### Worked example on crystals of space group I4/mcm: mean nearest-neighbour distance, formation energy and density

For this exercise, the mean nearest-neighbour distance, formation energy and density of 10 crystals of space group I4/mcm were calculated with HSE06, using the unnamed plane-wave code, and collected in the table below. Unlike the other columns, the mean atomic mass was not calculated but taken from the chemical formula.

| crystal | mean nearest-neighbour distance (Å) | formation energy (eV/atom) | density (g/cm³) | mean atomic mass (u) |
|---|---|---|---|---|
| CoPb2 | 2.8169 | 0.518 | 12.895 | 157.78 |
| Pd2B | 2.3196 | -0.175 | 10.616 | 74.55 |
| AlPd3 | 2.5495 | -0.803 | 9.867 | 86.56 |
| CoSn2 | 2.6967 | 0.171 | 9.269 | 98.78 |
| In2Rh | 2.7473 | -0.509 | 9.129 | 110.85 |
| CoGe2 | 2.4731 | 0.103 | 8.410 | 68.06 |
| Ba3AlO5 | 2.1834 | -2.560 | 5.687 | 57.66 |
| Al5Pt | 2.6001 | -0.521 | 5.433 | 55.00 |
| SrB2C2 | 1.8048 | -0.330 | 3.751 | 26.65 |
| Al5Cu | 2.5856 | -0.022 | 3.349 | 33.08 |

When the crystals were compared by mean atomic mass and by density, a higher mean atomic mass was mostly matched by a higher density. One exception was In2Rh. Its mean atomic mass of 110.85 u was higher than the 74.55 u of Pd2B, but its density of 9.129 g/cm³ was lower than the 10.616 g/cm³ of Pd2B.

Despite having the heavier atoms, In2Rh was the less dense crystal. Its volume per atom was 20.16 Å³, while that of Pd2B was 11.66 Å³. Density is the mean atomic mass divided by the volume per atom, and here the volume ratio exceeded the mass ratio. Taking only the 3 crystals that contain cobalt, we obtained a mean density of 10.191 g/cm³, compared with 6.833 g/cm³ for all others. The values CoGe2 8.410 g/cm³, CoSn2 9.269 g/cm³, CoPb2 12.895 g/cm³ showed the density rising at each step as one element was taken further down its group.